### Table of formation energy, volume per atom and minimum optical phonon frequency for crystals that contain aluminium

For 12 crystals that contain aluminium, the formation energy, volume per atom and minimum optical phonon frequency were calculated with PET-MAD-S 1.6+D3(BJ), using UPET 0.3.1, and the results are collected in the following table.

```
crystal        structure  formation energy (eV/atom)  volume per atom (Å³)  min. optical phonon at Γ (cm⁻¹)
KAl2TlF8            Cmmm                       −3.49                13.152                            −27.7
Sc4AlN5           I4/mmm                       −2.09                10.608                            −67.2
Y2Sc3Al2N7          Imm2                       −1.86                11.387                           −220.0
ScAlN2            P4/mmm                       −1.75                 9.833                            194.7
Y5AlP6             P-6m2                       −1.35                26.540                             43.4
ScAl2InN4          I-4m2                       −1.21                10.075                            −99.0
YAl2GaN4            Pmm2                       −1.15                10.255                            −92.5
AlP             wurtzite                       −0.71                20.313                            112.2
Al2GaP2N            P3m1                       −0.59                16.680                             92.0
AlIn5P6               Pm                       −0.41                24.419                             50.0
Al2Ga3SbAs3N3       P31m                       −0.08                16.935                             14.5
AlB7P8              Pmm2                        0.03                16.942                           −153.3
```

ScAlN2 shows the highest minimum optical phonon frequency in the table (194.7 cm⁻¹), while the lowest belongs to Y2Sc3Al2N7 (−220.0 cm⁻¹). The minimum optical phonon frequency does not follow the volume per atom in any evident way here. Where the table gives a negative phonon frequency, the frequency is in fact imaginary, and the structure as given is therefore not stable. It should be kept in mind that such calculations do not establish whether every one of these crystals can be made. Some are known only on paper.